**Linear thermal expansion coefficient at 300 K, transverse speed of sound, Poisson's ratio and density of crystals of three elements**

Calculations with PET-OMAD-S in UPET supplied the linear thermal expansion coefficient at 300 K, transverse speed of sound, Poisson's ratio and density shown for the 12 crystals of three elements in this table.

```
crystal                    linear thermal expansion at 300 K (×10⁻⁶/K)  transverse speed of sound (km/s)  Poisson's ratio  density (g/cm³)
HfTiB4 (Pmmm)                                                      5.2                              5.21             0.14             8.19
LiAlSi (half-Heusler)                                             11.1                              5.04             0.20             2.01
ZrAl2B6 (R-3m)                                                     7.4                              5.78             0.21             4.21
Sc3InB (Pm-3m)                                                     6.4                              3.29             0.24             4.34
RbMgF3 (cubic perovskite)                                         20.2                              3.28             0.24             4.14
NaInO2 (R-3m)                                                     13.9                              3.17             0.25             5.65
Ga2AsP (P3m1)                                                      6.6                              2.90             0.26             4.77
TaNbC2 (P-3m1)                                                     6.1                              3.88             0.26            10.86
MgZn3O4 (Pm-3m)                                                   16.3                              3.75             0.29             6.13
GaIn2P3 (P3m1)                                                     3.7                              2.70             0.29             4.59
ZrInN2 (P4/mmm)                                                   10.8                              3.40             0.30             7.83
TlAgTe (Pnma)                                                     15.7                              1.05             0.39             9.05
```

Of the crystals in the table, RbMgF3 has the largest linear thermal expansion coefficient at 300 K, at 20.2 ×10⁻⁶/K, and GaIn2P3 has the smallest, at 3.7 ×10⁻⁶/K. Within this table there is no discernible connection between the Poisson's ratio and the linear thermal expansion coefficient at 300 K. A mean linear thermal expansion coefficient at 300 K of 6.3 ×10⁻⁶/K is found for the 3 crystals that contain boron, compared with 11.6 ×10⁻⁶/K for all other entries.